Here we list electron affinity, ionisation energy and minimum direct gap for 14 films with (11-20) faces that contain tellurium. The calculations used HSE06 and were run in VASP 6.6.1. The crystal structures were relaxed with PBE before these calculations.

```
crystal            crystal structure    film  electron affinity (eV)  ionisation energy (eV)  minimum direct gap (eV)
Cd3TeSeS(11-20)                 P3m1   4.4 Å                     3.4                    6.27                     2.83
ZnCdTe2(11-20)                  P3m1   4.5 Å                     2.9                    6.14                     3.20
LiInTe2(11-20)                  P3m1   9.2 Å                     4.2                    6.03                     1.83
MgZn2Te3(11-20)                 P3m1   8.9 Å                     3.2                    5.98                     2.76
Hg2TeSe(11-20)                  P3m1   9.1 Å                     4.5                    5.79                     1.33
HgCdTe2(11-20)                   R3m   4.7 Å                     3.5                    5.70                     2.25
HgZnTe2(11-20)                   R3m  11.3 Å                     4.1                    5.54                     1.48
CdPbTeSe(11-20)                  R3m   6.5 Å                     3.1                    5.41                     2.44
NaBiTeSe(11-20)                  R3m   8.7 Å                     3.4                    5.37                     2.10
GeTe(11-20)                      R3m   6.3 Å                     4.2                    5.22                     1.12
GeSn2Te2Se(11-20)               P3m1   4.3 Å                     3.7                    5.12                     1.52
SnPbTeS(11-20)                   R3m   4.4 Å                     3.3                    5.10                     1.94
MgPbTeSe(11-20)                  R3m   6.4 Å                     3.7                    5.03                     1.30
GeSn4Te4Se(11-20)                R3m   8.8 Å                     3.9                    4.88                     1.14
```

Crystals with a larger minimum direct gap mostly have a higher ionisation energy as well. There are exceptions. The trend does not hold for CdPbTeSe(11-20) and LiInTe2(11-20). Minimum direct gap: 2.44 eV for CdPbTeSe(11-20), 1.83 eV for LiInTe2(11-20). Ionisation energy: 5.41 eV for CdPbTeSe(11-20), 6.03 eV for LiInTe2(11-20). So CdPbTeSe(11-20) has the larger minimum direct gap, but its ionisation energy is lower. The ionisation energy is highest for Cd3TeSeS(11-20) and lowest for GeSn4Te4Se(11-20). The values are 6.27 eV and 4.88 eV. The 3 crystals that contain tin have a mean ionisation energy of 5.03 eV. The others have a mean of 5.68 eV.